# Crystals of space group I-42d: transverse speed of sound and volume per atom

The table lists the transverse speed of sound and volume per atom of 14 crystals of space group I-42d, calculated with PBEsol in VASP.

```
crystal  transverse speed of sound (km/s)  volume per atom (Å³)
CdSnSb2                             1.781                  34.3
Hg2TeSe                             1.335                  31.7
CdSiSb2                             2.132                  29.9
Hg2TeS                              1.365                  29.7
ZrS2                                1.288                  29.1
Mg2TeS                              2.140                  27.4
InAgSe2                             1.572                  27.3
AlCuTe2                             2.179                  26.9
Cd2SeS                              1.762                  26.5
GeS2                                2.095                  23.3
AlAgS2                              2.301                  20.7
ScCuS2                              1.799                  20.3
B2TeC                               4.917                  11.3
B2SeC                               6.178                   9.7
```

The highest transverse speed of sound was found for B2SeC, at 6.178 km/s. The lowest transverse speed of sound belonged to ZrS2, at 1.288 km/s. Volume per atom and transverse speed of sound tended to move in opposite directions: where the volume per atom was larger, the transverse speed of sound was mostly lower. One exception was CdSnSb2: its volume per atom was larger than that of ZrS2 (34.3 Å³ against 29.1 Å³), yet its transverse speed of sound was higher (1.781 km/s against 1.288 km/s).